The table lists the calculated mean nearest-neighbour distance and formation energy of 8 crystals that contain zinc, obtained with PBE in CP2K. Unlike the other quantities, the mean atomic mass is taken from the formula rather than calculated.

```json
[
  {"crystal": "Zn2Pb", "structure": "cubic Laves", "mean nearest-neighbour distance (Å)": 2.99, "formation energy (eV/atom)": 0.108, "mean atomic mass (u)": 112.7},
  {"crystal": "MgTaZnRe", "structure": "F-43m", "mean nearest-neighbour distance (Å)": 2.77, "formation energy (eV/atom)": 0.189, "mean atomic mass (u)": 114.2},
  {"crystal": "ScZn2Ru", "structure": "Heusler", "mean nearest-neighbour distance (Å)": 2.73, "formation energy (eV/atom)": -0.238, "mean atomic mass (u)": 69.2},
  {"crystal": "ZnPt", "structure": "CsCl type", "mean nearest-neighbour distance (Å)": 2.67, "formation energy (eV/atom)": -0.496, "mean atomic mass (u)": 130.2},
  {"crystal": "Zn2HgTe2S", "structure": "P3m1", "mean nearest-neighbour distance (Å)": 2.57, "formation energy (eV/atom)": -0.393, "mean atomic mass (u)": 103.1},
  {"crystal": "ZnHgSe2", "structure": "P3m1", "mean nearest-neighbour distance (Å)": 2.56, "formation energy (eV/atom)": -0.437, "mean atomic mass (u)": 106.0},
  {"crystal": "ZnCdO2", "structure": "P-4m2", "mean nearest-neighbour distance (Å)": 2.07, "formation energy (eV/atom)": -1.196, "mean atomic mass (u)": 52.4},
  {"crystal": "ZnGeO2", "structure": "Cmmm", "mean nearest-neighbour distance (Å)": 2.02, "formation energy (eV/atom)": -0.974, "mean atomic mass (u)": 42.5}
]
```

A higher formation energy tends to go with a larger mean nearest-neighbour distance. Although the formation energy of MgTaZnRe is higher than that of Zn2Pb (0.189 eV/atom against 0.108 eV/atom), its mean nearest-neighbour distance is smaller (2.77 Å against 2.99 Å). ZnGeO2 has the smallest mean nearest-neighbour distance (2.02 Å), and Zn2Pb the largest (2.99 Å).